Maximum gap near the Fermi level and maximum atomic spin moment for a set of tantalum-doped crystals

The table lists the maximum gap near the Fermi level and maximum atomic spin moment of 6 tantalum-doped crystals, as calculated with r2SCAN in VASP 6.6.1. The structures used had been relaxed beforehand with PBEsol.

```
crystal,crystal structure,defect,max. gap near the Fermi level (eV),max. spin moment of an atom (μB)
ZrHfO4,P-4m2,"Ta-doped, cell of 24 atoms",4.040,0.7
HfO2,P4_2/nmc,"Ta-doped, −2% biaxial strain in the (001) plane, cell of 24 atoms",3.970,0.7
Hf3TiO8,I-42m,"Ta-doped, cell of 24 atoms",3.485,0.4
NaLiCrO4,Cmcm,"Ta-doped, cell of 28 atoms",2.576,0.3
HfTi3O8,P2/m,"Ta-doped, cell of 24 atoms",2.542,0.2
TiWO5,Cc,"Ta-doped, cell of 28 atoms",2.193,0.3
```

A larger maximum gap near the Fermi level is in general accompanied by a larger maximum atomic spin moment. The tendency is not followed by Ta-doped HfTi3O8 and Ta-doped TiWO5. Although the maximum gap near the Fermi level of Ta-doped HfTi3O8 is larger (2.542 eV against 2.193 eV), its maximum atomic spin moment is smaller than that of Ta-doped TiWO5 (0.2 μB against 0.3 μB). The 3 crystals that contain titanium have a mean maximum atomic spin moment of 0.3 μB, against 0.6 μB for the remaining ones.